**Values of volume per atom and elastic constant C44 across crystals of three elements**

For this entry we calculated the volume per atom and elastic constant C44 of 9 crystals of three elements, using LDA as implemented in VASP.

```
crystal                   volume per atom (Å³)  C44 (GPa)
AlCuAu (half-Heusler)                    15.93        2.1
RbYTe2 (R-3m)                            34.70       23.9
AlGa2Sb3 (P3m1)                          28.14       28.3
MgZn3Se4 (Pm-3m)                         18.30       38.0
Sn2SeS (R-3m)                            24.39       56.0
ZrPtGe (half-Heusler)                    18.93       80.6
Al3NiPd (P3m1)                           14.33       85.1
KTaO3 (cubic perovskite)                 12.44      100.1
B2PN (R3m)                                8.56      186.1
```

On the whole, the volume per atom goes down as the elastic constant C44 goes up. Expect some exceptions. For Sn2SeS and AlCuAu the rule breaks down. The elastic constant C44 is 56.0 GPa for Sn2SeS and 2.1 GPa for AlCuAu, while the volume per atom is 24.39 Å³ for Sn2SeS and 15.93 Å³ for AlCuAu, so the volume per atom of Sn2SeS is larger.